Crystals that contain tin: formation energy, Young's modulus and Debye temperature

Below are the formation energy, Young's modulus and Debye temperature of 6 crystals that contain tin. We calculated them with PW91, using SIESTA.

```
crystal             formation energy (eV/atom)  Young's modulus (GPa)  elastic Debye temperature (K)
CuAg5Sn2 (Pmm2)                           0.03                  66.50                          204.2
SiSn (wurtzite)                           0.17                  89.37                          314.1
SiSn (P3m1)                               0.13                  91.67                          318.5
SiSn (zinc blende)                        0.15                  94.67                          323.5
Ba2SnPbO6 (P4/mmm)                       -2.04                 180.86                          416.6
Sr2NbSnO6 (P4/mmm)                       -2.59                 181.20                          491.1
```

In this table the Young's modulus and the Debye temperature give one and the same order, without a single exception. For the 3 crystals that contain silicon, the Young's modulus averages 91.90 GPa. For all the others it averages 142.85 GPa. The highest Young's modulus belongs to Sr2NbSnO6, with 181.20 GPa. The lowest Young's modulus belongs to CuAg5Sn2, with 66.50 GPa.